Calculated maximum shift of a host atom and outward shift of the neighbours of point defects in crystals that contain selenium

Calculated with PET-MAD-S 1.6 in UPET 0.3.1, the maximum shift of a host atom and outward shift of the neighbours of 16 point defects in crystals that contain selenium are summarized in the following table.

| crystal | crystal structure | defect | max. shift of a host atom (Å) | mean outward shift of neighbours (Å) |
|---|---|---|---|---|
| ZnCd5Hg2Se8 | Cm | Se vacancy (site 1 of 8), cell of 31 atoms | 1.23 | -0.07 |
| Sn2SeS3 | Ima2 | Sn vacancy (next to 4 S and 2 Se), cell of 23 atoms | 1.08 | 0.28 |
| Ge3SnTe2Se2 | Pm | Ge vacancy (site 1 of 3), cell of 31 atoms | 0.46 | 0.23 |
| LiAgSe | P2_1 | Ag-on-Li antisite (4-fold site), cell of 24 atoms | 0.37 | 0.11 |
| GeSb2Te3Se | – | Se vacancy, sheet, cell of 27 atoms | 0.28 | -0.15 |
| SnPb5Se2S4 | Cmmm | Se vacancy (site 1 of 2), cell of 23 atoms | 0.24 | -0.15 |
| InAgSe2 | P4/nmm | In-on-Ag antisite, cell of 32 atoms | 0.24 | -0.08 |
| Mg2TeSe | Pmn2_1 | Se-on-Te antisite, cell of 32 atoms | 0.17 | -0.16 |
| CdPbSe2 | R-3m | Cd vacancy, cell of 27 atoms | 0.16 | 0.15 |
| PdSe2 | Pa-3 | Se-on-Pd antisite, cell of 24 atoms | 0.14 | 0.14 |
| TaMo3Se8 | – | Se vacancy (site 4 of 4), sheet, cell of 35 atoms | 0.12 | -0.01 |
| Cu2GeSe3 | Cc | Cu-on-Ge antisite, cell of 36 atoms | 0.10 | -0.05 |
| Cu2HgSnSe4 | I-42m | Se-on-Sn antisite, cell of 32 atoms | 0.09 | 0.03 |
| PbSe | rock salt | Se vacancy, cell of 31 atoms | 0.09 | -0.09 |
| WTeSe | – | Se-on-Te antisite, sheet, cell of 36 atoms | 0.07 | -0.02 |
| Zr2CuSe4 | spinel | Cu vacancy, cell of 27 atoms | 0.07 | -0.02 |

Comparing the outward shift of the neighbours with the maximum shift of a host atom across the table reveals no clear trend.